Degree of spin polarisation near the Fermi level and density of states near the Fermi level of crystals that contain tin

With LDA in GPAW 26.7.0, the degree of spin polarisation near the Fermi level and density of states near the Fermi level were calculated for 7 crystals that contain tin. The results are listed in the table. The crystal structures were relaxed beforehand with rev-vdW-DF2. This is a different method.

```
crystal             degree of spin polarisation (%)  DOS within 0.2 eV of the Fermi level (states/eV per atom)
CoAuSn4 (C2/m)                                  6.7                                                      0.636
VSnTe3Se (P3m1)                                 6.9                                                      0.627
Ti2Si3Sn2C3 (P3m1)                              7.7                                                      0.629
V2Si3Sn2C3 (P3m1)                              16.6                                                      0.792
MoSnCl4 (P2/m)                                 17.1                                                      0.599
ReSnSe4 (P-3m1)                                34.0                                                      0.547
VPtSnSe6 (P3m1)                                68.8                                                      0.374
```

On the whole, the density of states near the Fermi level is lower in crystals whose degree of spin polarisation near the Fermi level is higher. The trend is not without exceptions. One exception is V2Si3Sn2C3 compared with VSnTe3Se: V2Si3Sn2C3 has the higher degree of spin polarisation near the Fermi level of the two (16.6 % against 6.9 %), yet its density of states near the Fermi level is higher (0.792 states/eV per atom against 0.627 states/eV per atom). Averaged over the 3 crystals that contain selenium, the density of states near the Fermi level is 0.516 states/eV per atom. Averaged over the others, it is 0.664 states/eV per atom.